### Computed work function and density of states near the Fermi level for a set of films with (111) faces

Using PBE as implemented in Quantum ESPRESSO 7.5, we computed the work function and density of states near the Fermi level of 7 films with (111) faces, and the table shows them side by side. The atomic positions and cell shapes were taken from PBEsol relaxations done beforehand.

```
crystal     crystal structure                     film  work function (eV)  DOS within 0.2 eV of the Fermi level (states/eV per atom)
Pd(111)                   fcc                    9.0 Å                5.31                                                       2.19
Pd2Pt(111)                  –  13 Å, Pt at the surface                5.74                                                       2.14
TaRu3(111)         Cu3Au type                    8.9 Å                4.72                                                       1.03
Al3Ag(111)         Cu3Au type                    4.7 Å                4.24                                                       0.65
NiCu3(111)                  –   8 Å, Cu at the surface                4.87                                                       0.51
YSn3(111)          Cu3Au type                    8.1 Å                3.99                                                       0.50
ZnAg3(111)         Cu3Au type                   11.5 Å                4.48                                                       0.31
```

At the top stands Pd(111), whose density of states near the Fermi level of 2.19 states/eV per atom is the highest in the table. At the other end lies ZnAg3(111), at 0.31 states/eV per atom. Where the work function is larger, the density of states near the Fermi level is usually higher too. One pair that goes against it is Pd2Pt(111) and Pd(111). Although Pd2Pt(111) has the larger work function, 5.74 eV compared with 5.31 eV, its density of states near the Fermi level of 2.14 states/eV per atom is lower than the 2.19 states/eV per atom of Pd(111).